For 13 crystals of space group P2_1/m we computed the minimum direct gap, volume per atom and density with PBEsol in GPAW 26.7.0, and the results are collected in the table.

| crystal | minimum direct gap (eV) | volume per atom (Å³) | density (g/cm³) |
|---|---|---|---|
| KHS | 3.2 | 22.057 | 1.81 |
| NaHO | 3.0 | 10.409 | 2.13 |
| RbHS | 3.0 | 25.393 | 2.58 |
| SiGe | 0.5 | 21.448 | 3.90 |
| CaTeO3 | 2.8 | 15.161 | 4.72 |
| Ge2SnN4 | 1.2 | 13.818 | 5.49 |
| ZrHfS4 | 0.8 | 19.465 | 5.66 |
| BaTeO3 | 2.7 | 18.262 | 5.69 |
| GeSn2N4 | 0.6 | 15.150 | 5.73 |
| ZrTiSe4 | 0.2 | 21.167 | 5.95 |
| PbTeO3 | 2.2 | 17.025 | 7.47 |
| CdPbO2 | 0.9 | 18.706 | 7.80 |
| Pb3TeSe2 | 0.3 | 29.826 | 8.42 |

Knowing the minimum direct gap of a crystal in this table tells you little about its volume per atom.